**Computed minimum optical phonon frequency, formation energy and mean nearest-neighbour distance of crystals of three elements**

Using MACE with MACE-MPA-0, we computed the minimum optical phonon frequency, formation energy and mean nearest-neighbour distance of 15 crystals of three elements. The results are listed in the table.

```
crystal	structure	min. optical phonon at Γ (cm⁻¹)	formation energy (eV/atom)	mean nearest-neighbour distance (Å)
GaIn3P4	Cmmm	43.0	0.00	2.642
GaCoRe2	Heusler	71.6	0.30	2.606
MnGa2Mo	P2_1/m	95.1	-0.08	2.601
Al7Cu4Ru	Pmmm	-80.2	-0.15	2.531
Fe2CoRh	Cmcm	117.6	-0.03	2.510
HfFe2C	Heusler	-362.8	0.81	2.450
Co3MoGe4	R3	105.3	-0.15	2.395
Sr3ZnO4	Cmmm	-91.7	-2.38	2.391
Ti4Co7Si6	Im-3m	112.0	-0.73	2.388
Ge3Pb2C	P3m1	30.1	0.55	2.334
HfMoC2	P4/mmm	76.1	-0.41	2.250
Mg4TeO7	F-43m	98.7	-2.16	1.938
Li2ZnO2	P2_1/c	34.8	-1.71	1.934
GdGa3O6	C2/m	76.9	-2.35	1.916
TiGeO4	F-43m	-73.7	-2.46	1.759
```

No clear relation between minimum optical phonon frequency and formation energy could be seen in this table. HfMoC2 and GdGa3O6 had almost the same minimum optical phonon frequency (76.1 cm⁻¹ and 76.9 cm⁻¹), but their formation energy differed clearly, at -0.41 eV/atom and -2.35 eV/atom. Of all the crystals in the table, Fe2CoRh had the highest minimum optical phonon frequency (117.6 cm⁻¹), and HfFe2C had the lowest minimum optical phonon frequency (-362.8 cm⁻¹).

We reported imaginary phonon frequencies as negative numbers in the table. Where one appeared, the structure was not stable in this form.